**Comparing maximum atomic spin moment, distance to the site's neighbours and change in volume per atom across bismuth-doped crystals**

For this part of the report we calculated the maximum atomic spin moment, distance to the site's neighbours and change in volume per atom of 13 bismuth-doped crystals using r2SCAN in the unnamed plane-wave code, and the results are collected in the table.

```
crystal     crystal structure                      defect  max. spin moment of an atom (μB)  mean distance to neighbours (Å)  change in volume (%)
BaTe                rock salt  Bi-doped, cell of 32 atoms                               0.5                            3.574                  0.36
MgZn2Te3                 Imm2  Bi-doped, cell of 30 atoms                               0.3                            3.129                  3.33
MnPt3              Cu3Au type  Bi-doped, cell of 32 atoms                               4.2                            2.862                  2.45
Mg2Cd3Se5               I-4m2  Bi-doped, cell of 50 atoms                               0.3                            2.843                  1.18
Ga2CuAsSe2              I-4m2  Bi-doped, cell of 30 atoms                               0.2                            2.654                  2.24
CaF2                 fluorite  Bi-doped, cell of 24 atoms                               0.3                            2.505                  4.26
VO2                      Pnma  Bi-doped, cell of 24 atoms                               1.0                            2.345                 11.71
ZrO2                   P2_1/c  Bi-doped, cell of 48 atoms                               0.2                            2.268                  1.26
MgCdSn2O6                  R3  Bi-doped, cell of 40 atoms                               0.1                            2.226                  1.90
MnAl2O4                spinel  Bi-doped, cell of 56 atoms                               3.9                            2.203                  2.54
SiGe2Sn3N8                 Pm  Bi-doped, cell of 42 atoms                               0.2                            2.182                  1.31
TiO2                 I4_1/amd  Bi-doped, cell of 30 atoms                               0.1                            2.155                  4.83
Si3SnO8                  Immm  Bi-doped, cell of 48 atoms                               0.2                            2.105                  2.02
```

The largest change in volume per atom we found belongs to Bi-doped VO2, at 11.71 %. The smallest belongs to Bi-doped BaTe, at 0.36 %. For these crystals, the change in volume per atom does not follow the distance to the site's neighbours in any obvious way.